We ran PET-OMAD-S calculations in UPET 0.3.1 for 10 crystals of three elements. The table shows the resulting formation energy, mean nearest-neighbour distance and Young's modulus.

```
crystal   structure  formation energy (eV/atom)  mean nearest-neighbour distance (Å)  Young's modulus (GPa)
CdPbSe2        R-3m                     -0.5049                               2.8842                   63.1
Mg3CdAg4      Im-3m                     -0.2061                               2.8467                   66.5
Si3Ge4Pb      P-43m                      0.1365                               2.4550                   78.9
AlInP2        P-4m2                     -0.3747                               2.4205                   88.0
Ga5BiSb4      I-4m2                     -0.0856                               2.6572                   61.1
Cs2SnI6       Fm-3m                     -1.0805                               3.1373                   15.9
Hf4Si3Ge       P2/m                     -0.5365                               2.6980                  137.5
Mg4SnN4       P-43m                     -0.3770                               2.0899                  187.4
HfSiC2          R3m                      0.0018                               1.9661                  147.5
AgPtMo6        Pm-3                      0.1199                               2.5556                  242.9
```

Of all crystals in the table, AgPtMo6 has the highest Young's modulus (242.9 GPa). Cs2SnI6 has the lowest Young's modulus (15.9 GPa). Compare the Young's modulus and mean nearest-neighbour distance columns. Mostly, where the Young's modulus is higher, the mean nearest-neighbour distance is smaller. Not all crystals follow it. Mg3CdAg4 has a higher Young's modulus than Ga5BiSb4, 66.5 GPa versus 61.1 GPa. Its mean nearest-neighbour distance, however, is larger: 2.8467 Å versus 2.6572 Å.